We calculated the density and lattice parameter a for 10 crystals of space group P-43m that contain tin using PBE in VASP 6.6.1, and the results are gathered in the table. No calculation is behind the mean atomic mass. It is fixed by the composition given in the formula.

| crystal | density (g/cm³) | mean atomic mass (u) | a (Å) |
|---|---|---|---|
| SnS4 | 3.648 | 49 | 4.83 |
| SnP4 | 3.080 | 49 | 5.08 |
| SnSe4 | 5.373 | 87 | 5.12 |
| Cd4Sn | 6.267 | 114 | 5.32 |
| AlSn4 | 5.526 | 100 | 5.32 |
| Hf3SnS4 | 7.369 | 98 | 5.61 |
| Ge7Sn | 5.103 | 78 | 5.89 |
| Si3Sn4 | 4.433 | 80 | 5.94 |
| Y4Sn3N4 | 5.044 | 70 | 6.32 |
| SiSn7 | 5.179 | 107 | 6.51 |

By and large, the mean atomic mass and the density rise together here: where the mean atomic mass is higher, the density is usually higher too. There are exceptions, SiSn7 among them. Its mean atomic mass (107 u) is higher than that of Hf3SnS4 (98 u), while its density (5.179 g/cm³) is lower than that of Hf3SnS4 (7.369 g/cm³).

The volume per atom of SiSn7 is 34.4 Å³, that of Hf3SnS4 only 22.0 Å³. This is why SiSn7 ends up less dense although its atoms are heavier, since density is mass per atom over volume per atom. At 7.369 g/cm³, Hf3SnS4 tops the table in density, while SnP4 sits at the bottom with 3.080 g/cm³.